# The work function and density of states near the Fermi level of films with (10-10) faces from calculation

Here we turn to 14 films with (10-10) faces. Their work function and density of states near the Fermi level, as listed in the table, come from calculations with PBE performed in CP2K. For the structures themselves, a prior relaxation with PBEsol was used.

```
crystal	crystal structure	film	work function (eV)	DOS within 0.2 eV of the Fermi level (states/eV per atom)
Hf2TiN3(10-10)	P-3m1	8.1 Å	4.0	0.44
TaNbN2(10-10)	P-3m1	7.5 Å	4.4	0.46
CaMg2(10-10)	P6_3/mmc	5.4 Å	2.9	0.70
V2WC3(10-10)	P-62c	8.5 Å	4.1	0.50
HfTa2C3(10-10)	P-3m1	5.5 Å	4.7	0.52
CrPtSb2(10-10)	P-3m1	10.7 Å	4.6	0.45
LiTiS2(10-10)	P-3m1	14.7 Å	4.6	0.52
Al3NiCu2(10-10)	P-3m1	10.7 Å	4.5	0.30
ZrN(10-10)	–	8 Å, Zr at the surface	3.3	0.37
ZrTa2C3(10-10)	P-3m1	11.0 Å	4.5	0.28
TaNb2C3(10-10)	P-3m1	10.9 Å	4.1	0.38
PtTe2(10-10)	CdI2 type	14.0 Å	4.4	0.38
CrSb(10-10)	NiAs type	13.7 Å	4.8	0.47
Ti4Al2CN(10-10)	P-3m1	5.2 Å	4.1	0.80
```

The density of states near the Fermi level ranges from 0.28 states/eV per atom for ZrTa2C3(10-10) to 0.80 states/eV per atom for Ti4Al2CN(10-10). In this set, knowing the work function of a crystal says little about its density of states near the Fermi level.